Point defects in crystals that contain gallium and their defect formation energy and maximum shift of a host atom

Below are 13 point defects in crystals that contain gallium with their defect formation energy and maximum shift of a host atom. The values come from calculations with MACE-MPA-0, run in MACE.

<table>
<tr><th>crystal</th><th>crystal structure</th><th>defect</th><th>defect formation energy (eV)</th><th>max. shift of a host atom (Å)</th></tr>
<tr><td>Al2Ga2InN5</td><td>Cm</td><td>Al vacancy (site 2 of 2), cell of 29 atoms</td><td>8.65</td><td>0.32</td></tr>
<tr><td>GaInN2</td><td>P-4m2</td><td>N-on-Ga antisite, cell of 32 atoms</td><td>6.27</td><td>0.44</td></tr>
<tr><td>AlGa2N3</td><td>P3m1</td><td>Ga vacancy (site 4 of 4), cell of 47 atoms</td><td>6.14</td><td>0.34</td></tr>
<tr><td>Sc2GaInO6</td><td>R3</td><td>In-on-Sc antisite (site 1 of 2), cell of 40 atoms</td><td>4.89</td><td>0.08</td></tr>
<tr><td>GaCuSeS</td><td>I2_12_12_1</td><td>Se interstitial, cell of 33 atoms</td><td>2.41</td><td>0.89</td></tr>
<tr><td>Ga2Cd3O6</td><td>R3m</td><td>O vacancy (site 2 of 6), cell of 32 atoms</td><td>2.30</td><td>0.34</td></tr>
<tr><td>Ga5In3Sb8</td><td>Pm</td><td>Ga vacancy (site 3 of 5), cell of 31 atoms</td><td>1.26</td><td>0.34</td></tr>
<tr><td>LaGa2</td><td>Cmmm</td><td>La vacancy, −2.4% biaxial strain in the (11-20) plane, cell of 23 atoms</td><td>1.23</td><td>0.43</td></tr>
<tr><td>Ga2InSbAs2</td><td>P3m1</td><td>H interstitial, cell of 25 atoms</td><td>0.90</td><td>0.54</td></tr>
<tr><td>GaInPt</td><td>half-Heusler</td><td>Pt-on-In antisite, cell of 24 atoms</td><td>0.79</td><td>0.08</td></tr>
<tr><td>ScGaO3</td><td>P6_3/mmc</td><td>H interstitial, cell of 31 atoms</td><td>0.00</td><td>0.52</td></tr>
<tr><td>Mg2GaNi3</td><td>R-3m</td><td>Ga-on-Ni antisite, cell of 24 atoms</td><td>-0.11</td><td>0.08</td></tr>
<tr><td>AlGa3O6</td><td>R3</td><td>Al-on-Ga antisite (site 1 of 3), cell of 40 atoms</td><td>-2.81</td><td>0.07</td></tr>
</table>

Knowing the defect formation energy does not help to predict the maximum shift of a host atom in this set. The maximum shift of a host atom ranges from 0.07 Å for the Al-on-Ga antisite in AlGa3O6 to 0.89 Å for the Se interstitial in GaCuSeS. The defects carry no charge. Their energies refer to the pure elements as the source and sink of atoms.